### A table of volume per atom, formation energy and band gap for crystals of space group Cm

What follows is a table of 9 crystals of space group Cm together with their volume per atom, formation energy and band gap. The values are not measured but calculated, using PBEsol as implemented in VASP.

```
crystal,volume per atom (Å³),formation energy (eV/atom),band gap (eV)
Cd4TeSe2S,28.75,-0.506,0.27
AlIn2TlSbAs3,28.71,-0.108,0.00
Zn2CdTe2S,26.61,-0.471,0.67
Ga3In2SbAs4,25.96,-0.214,0.00
Mg5Zn3TeSeS6,22.76,-1.066,1.29
TaNbSbAs,18.86,-0.382,0.00
MgZnCd3O5,14.32,-1.429,0.21
LaSb3O8,13.25,-1.909,1.46
ZrTiN2,10.68,-1.901,0.00
```

Of the crystals listed, Cd4TeSe2S has the largest volume per atom, 28.75 Å³, and ZrTiN2 the smallest, at 10.68 Å³. A tendency can be seen between the two properties, in that a higher formation energy usually comes with a larger volume per atom. The tendency does not hold everywhere. Compared with Cd4TeSe2S, Ga3In2SbAs4 has the higher formation energy (-0.214 eV/atom against -0.506 eV/atom) but a volume per atom that is smaller, 25.96 Å³ against 28.75 Å³. The 3 crystals that contain sulfur have a mean volume per atom of 26.04 Å³, whereas the others average 18.63 Å³.